Band gap and lattice parameter a for crystals of space group Fmm2 that contain sulfur

The table lists the band gap and lattice parameter a of 6 crystals of space group Fmm2 that contain sulfur, calculated with PBE in Quantum ESPRESSO. Band gaps calculated with PBE are usually smaller than measured ones. Not all crystals here are known to be makeable. Some exist only as calculated structures.

| crystal | band gap (eV) | a (Å) |
|---|---|---|
| K2Sr8Si3S5 | 0.00 | 12.1817 |
| Rb2Sr8Si3S5 | 0.00 | 12.1780 |
| Cs2Sr8Si3S5 | 0.00 | 12.1245 |
| Na3PSe2S2 | 1.60 | 9.7582 |
| MgZnCd2Se2S2 | 1.24 | 8.2966 |
| Zn3CdSe2S2 | 1.16 | 8.0533 |

- A larger lattice parameter a mostly goes with a smaller band gap in this table.
- Na3PSe2S2 runs against this: its lattice parameter a is larger than that of Zn3CdSe2S2 (9.7582 Å against 8.0533 Å), yet its band gap is larger (1.60 eV against 1.16 eV).
- The 3 crystals that contain selenium have a mean lattice parameter a of 8.7027 Å, the others one of 12.1614 Å.
- K2Sr8Si3S5 has the largest lattice parameter a in the table (12.1817 Å), and Zn3CdSe2S2 has the smallest lattice parameter a (8.0533 Å).
- K2Sr8Si3S5 12.1817 Å, Rb2Sr8Si3S5 12.1780 Å, Cs2Sr8Si3S5 12.1245 Å: one element replaced down the group, the lattice parameter a down at each step.